Distance to the site's neighbours and change in volume per atom of point defects in crystals that contain tungsten

For 8 point defects in crystals that contain tungsten, the table gives the distance to the site's neighbours and change in volume per atom. The calculations used rVV10 as implemented in the unnamed code.

```
crystal	crystal structure	defect	mean distance to neighbours (Å)	change in volume (%)
WTe2	P6_3/mmc	25% Ti	2.7898	1.6
WMoSe2S2	P3m1	Br-doped, cell of 36 atoms	2.7071	1.0
WTeSe	P6_3mc	Sb-doped, cell of 24 atoms	2.7641	0.9
NbWSe4	P-6m2	Ta-doped, cell of 24 atoms	2.6127	0.1
Re3WO12	Pmm2	4.17% N	1.7031	0.0
WMoTe4	P-3m1	4.17% P	2.4323	-1.4
W4Te7Se	Cm	As-doped, cell of 24 atoms	2.5915	-1.6
W2Te3Se	P3m1	16.7% As	2.5605	-3.5
```

The distance to the site's neighbours tends to be larger in crystals whose change in volume per atom is larger. Re3WO12 with 4.17% N and As-doped W4Te7Se go against this tendency. The change in volume per atom of Re3WO12 with 4.17% N is larger (0.0 % against -1.6 %), yet its distance to the site's neighbours is smaller (1.7031 Å against 2.5915 Å).